What follows is a table of 19 crystals that contain silver with their longitudinal speed of sound, volume per atom and maximum zone-centre phonon frequency without LO shift. None of the values is measured. All were calculated at the SevenNet-l3i5 level using SevenNet.

| crystal | structure | longitudinal speed of sound (km/s) | volume per atom (Å³) | max. phonon at Γ, no LO shift (cm⁻¹) |
|---|---|---|---|---|
| Ni3CuAg2Sn2 | Pmm2 | 4.098 | 15.2 | 216 |
| Ag2Au7 | P-31m | 2.964 | 18.1 | 127 |
| Ni2AgSn2 | P3m1 | 3.927 | 17.4 | 217 |
| InNiAg2Au | R3m | 3.414 | 17.7 | 212 |
| NiAg | R-3m | 4.505 | 14.7 | 228 |
| AgIrRu2 | C2/m | 4.486 | 14.9 | 201 |
| Ca3Ag2 | P4/mbm | 3.606 | 29.5 | 172 |
| GaCuAgPt | Pmmm | 3.902 | 15.0 | 191 |
| Al2CoAg | P4/mmm | 5.159 | 14.1 | 342 |
| CuAgGeS3 | Cm | 4.372 | 20.8 | 367 |
| AlCuAgPt | Pmmm | 4.319 | 14.8 | 235 |
| CoAg4PdSn2 | Pm | 3.652 | 17.7 | 165 |
| CoAgBi4 | P2_1/c | 2.296 | 25.8 | 203 |
| Co2NiAg | I4/mmm | 5.365 | 12.7 | 265 |
| MgMnCo2Ag2 | P2_1/m | 4.390 | 14.6 | 299 |
| GaNiAgPd | Cm | 4.076 | 14.9 | 226 |
| In3AgP2Te2 | P-4m2 | 3.603 | 30.5 | 315 |
| InCuAgPt | Pmmm | 3.668 | 16.6 | 174 |
| AlAgPtIr | P4mm | 3.989 | 15.5 | 381 |

The highest longitudinal speed of sound in the table belongs to Co2NiAg, at 5.365 km/s, and the lowest to CoAgBi4, at 2.296 km/s. There is an inverse tendency here: a higher longitudinal speed of sound usually comes with a smaller volume per atom. CuAgGeS3 does not fit this tendency: its longitudinal speed of sound is higher than that of GaCuAgPt (4.372 km/s against 3.902 km/s), yet its volume per atom is larger (20.8 Å³ against 15.0 Å³). Likewise, when we compare Ca3Ag2 with Ag2Au7, Ca3Ag2 has the higher longitudinal speed of sound of the two, at 3.606 km/s versus 2.964 km/s, whereas its volume per atom, 29.5 Å³, is larger than that of Ag2Au7, which is 18.1 Å³.